### Computed minimum direct gap, formation energy and lattice parameter a for crystals of space group R-3 that contain oxygen

Using TM as implemented in VASP 6.6.1, we obtain the minimum direct gap, formation energy and lattice parameter a of 8 crystals of space group R-3 that contain oxygen, shown in the table. Only the mean atomic mass derives from the formula itself, not from the calculations.

\begin{tabular}{lrrrr}
\hline
crystal & minimum direct gap (eV) & formation energy (eV/atom) & a (Å) & mean atomic mass (u) \\
\hline
CaPbO3 & 1.785 & -1.89 & 5.7463 & 59.05 \\
La2MgHfO6 & 4.654 & -3.49 & 5.7154 & 57.66 \\
La2MgTiO6 & 3.389 & -3.42 & 5.5889 & 44.60 \\
CaSnO3 & 3.350 & -2.42 & 5.5387 & 41.36 \\
La2MgGeO6 & 4.476 & -3.03 & 5.5182 & 47.07 \\
La2MgSiO6 & 3.994 & -3.35 & 5.3899 & 42.62 \\
CaTiO3 & 3.737 & -3.21 & 5.3160 & 27.19 \\
CaGeO3 & 4.303 & -2.38 & 5.1795 & 32.14 \\
\hline
\end{tabular}

CaPbO3 has the largest lattice parameter a in the table (5.7463 Å), and CaGeO3 has the smallest lattice parameter a (5.1795 Å). The mean atomic mass and the lattice parameter a follow a common tendency, with a higher mean atomic mass generally going with a larger lattice parameter a. Compared with La2MgTiO6, La2MgGeO6 has a higher mean atomic mass (47.07 u against 44.60 u) but a smaller lattice parameter a (5.5182 Å against 5.5889 Å), contrary to the trend.